I ran r2SCAN calculations in the unnamed code for 11 crystals that contain yttrium, and the table gives the resulting formation energy, band gap, volume per atom and density.

```
crystal                   formation energy (eV/atom)  band gap (eV)  volume per atom (Å³)  density (g/cm³)
YSc7In4N12 (I4mm)                            -1.3689            0.8                12.117             5.89
Y3Pd4 (R-3)                                  -0.9547            0.0                20.583             7.98
YScO3 (cubic perovskite)                     -3.3736            2.9                12.653             4.77
Y4Pt4Ge3Sn (P-43m)                           -1.0301            0.0                22.566             9.03
YGaIn2N4 (I4/mmm)                            -0.4446            0.4                12.470             7.40
ErYCu2 (Heusler)                             -0.3530            0.0                20.348             7.82
Y2NiO4 (I4/mmm)                              -2.9161            1.1                11.866             6.01
Y2Al3In3N8 (Cmm2)                            -0.9497            1.5                13.984             5.31
YSc2AlSi4O14 (C2)                            -3.3468            4.7                11.351             3.60
YAl3Ga2N6 (Cm)                               -1.1943            2.9                11.889             4.58
LiY6Ag (P-6m2)                                0.1076            0.0                28.687             4.69
```

As a rule, though not without exceptions, a larger volume per atom goes together with a smaller band gap in this table. Compare YScO3 with Y2NiO4. The volume per atom is 12.653 Å³ for YScO3 and 11.866 Å³ for Y2NiO4, so it is larger for YScO3, yet the band gap of YScO3, 2.9 eV, is larger than the 1.1 eV of Y2NiO4. For YSc7In4N12 the volume per atom is 12.117 Å³, and for YAl3Ga2N6 it is 11.889 Å³, so the two are close. Their band gaps, however, are 0.8 eV and 2.9 eV.